Calculated density of states near the Fermi level and defect formation energy for point defects in crystals that contain magnesium

For 13 point defects in crystals that contain magnesium, the density of states near the Fermi level and defect formation energy were calculated at the PBEsol level in GPAW 26.7.0. The results are tabulated below.

| crystal | crystal structure | defect | DOS within 0.4 eV of the Fermi level (states/eV per atom) | defect formation energy (eV) |
|---|---|---|---|---|
| Mg5TeS4 | R-3m | Mg vacancy (site 2 of 3), cell of 29 atoms | 0.15 | 2.777 |
| BaMg2Zn2Si3 | P-4m2 | Si-on-Mg antisite, cell of 32 atoms | 0.22 | 0.643 |
| Mg3Cu8Pd | P-4m2 | Mg vacancy (next to 12 Cu, 2 Mg and 2 Pd), cell of 23 atoms | 0.35 | 2.308 |
| Na4MgAu | I422 | Au-on-Na antisite, cell of 24 atoms | 0.38 | −0.572 |
| MgAl3 | Cmmm | Mg vacancy, cell of 31 atoms | 0.39 | 0.885 |
| MgAl2 | P-3m1 | Mg interstitial, cell of 25 atoms | 0.40 | 3.119 |
| MgCuPI | Pmm2 | P-on-Cu antisite, cell of 32 atoms | 0.40 | −0.245 |
| MgIn2 | C2/m | Mg-on-In antisite, cell of 27 atoms | 0.41 | 0.183 |
| CaMg14Mn | Amm2 | C interstitial, cell of 33 atoms | 0.50 | 0.549 |
| Mg2GaNi3 | R-3m | Mg vacancy, cell of 23 atoms | 0.61 | 2.165 |
| NaMg4Sc | F-43m | C interstitial, cell of 25 atoms | 0.75 | 0.918 |
| LuMg6Sc | P-6m2 | Mg vacancy (site 1 of 2), cell of 23 atoms | 0.81 | 1.500 |
| Y2Mg | R32 | Y vacancy (next to 6 Mg and 6 Y), cell of 23 atoms | 1.32 | 1.400 |

No clear relation between the density of states near the Fermi level and the defect formation energy was found in this table. The defect formation energy ranged from −0.572 eV for the Au-on-Na antisite in Na4MgAu to 3.119 eV for the Mg interstitial in MgAl2.

All defects were neutral, and their energies referred to atoms exchanged with the pure elements.